Crystals of space group P4/mmm that contain tungsten: density and transverse speed of sound

Calculation setup: PET-MAD-S 1.6, code UPET 0.3.1. The table gives density and transverse speed of sound for 12 crystals of space group P4/mmm that contain tungsten.

```
crystal   density (g/cm³)  transverse speed of sound (km/s)
CrWO6                5.41                              4.79
Na2TiWO6             5.39                              4.34
W3MoO12              6.38                              4.28
ReWO6                7.21                              4.18
RbWN2F               7.75                              3.84
CsWN2F               8.41                              3.67
HfWC2               14.39                              3.25
Ti3Ru2W              9.77                              2.84
RhW                 16.27                              2.70
NbW3                16.28                              2.51
Ti3Zn2W              8.13                              2.36
AgIr2W              18.24                              2.19
```

Transverse speed of sound ranges from 2.19 km/s for AgIr2W to 4.79 km/s for CrWO6. Density and transverse speed of sound run against each other here: a higher density mostly comes with a lower transverse speed of sound. HfWC2 and Ti3Zn2W do not fit the tendency. The density of HfWC2 is higher (14.39 g/cm³ against 8.13 g/cm³), while its transverse speed of sound is higher (3.25 km/s against 2.36 km/s).